This brief covers 12 crystals of space group Cmcm. Their shear modulus and maximum zone-centre phonon frequency without LO shift were calculated with PET-OMat-S, run in UPET.

<table>
<tr><th>crystal</th><th>shear modulus (GPa)</th><th>max. phonon at Γ, no LO shift (cm⁻¹)</th></tr>
<tr><td>Na9Ga4</td><td>6.0</td><td>187</td></tr>
<tr><td>K4Bi3</td><td>7.4</td><td>123</td></tr>
<tr><td>K4Sb3</td><td>8.9</td><td>163</td></tr>
<tr><td>K4As3</td><td>10.3</td><td>237</td></tr>
<tr><td>Ge3Pb</td><td>24.4</td><td>240</td></tr>
<tr><td>Ni2AuSn</td><td>32.9</td><td>222</td></tr>
<tr><td>TaSbO5</td><td>41.3</td><td>996</td></tr>
<tr><td>ScRe2SiC</td><td>58.3</td><td>929</td></tr>
<tr><td>AlCoRu</td><td>60.4</td><td>397</td></tr>
<tr><td>Fe3GeN</td><td>62.3</td><td>580</td></tr>
<tr><td>FeCo6Pt</td><td>83.2</td><td>260</td></tr>
<tr><td>Ti3Co2Si3</td><td>86.9</td><td>473</td></tr>
</table>

The shear modulus of Ti3Co2Si3 is the highest in the table, at 86.9 GPa, and that of Na9Ga4 the lowest, at 6.0 GPa. On the whole, the maximum zone-centre phonon frequency without LO shift rises with the shear modulus. FeCo6Pt and TaSbO5 run against this: FeCo6Pt has the higher shear modulus (83.2 GPa against 41.3 GPa), yet its maximum zone-centre phonon frequency without LO shift is lower, 260 cm⁻¹ against 996 cm⁻¹. Ti3Co2Si3 relative to ScRe2SiC is a further case. Its shear modulus is higher (86.9 GPa and 58.3 GPa respectively), whereas its maximum zone-centre phonon frequency without LO shift is lower (473 cm⁻¹ and 929 cm⁻¹ respectively).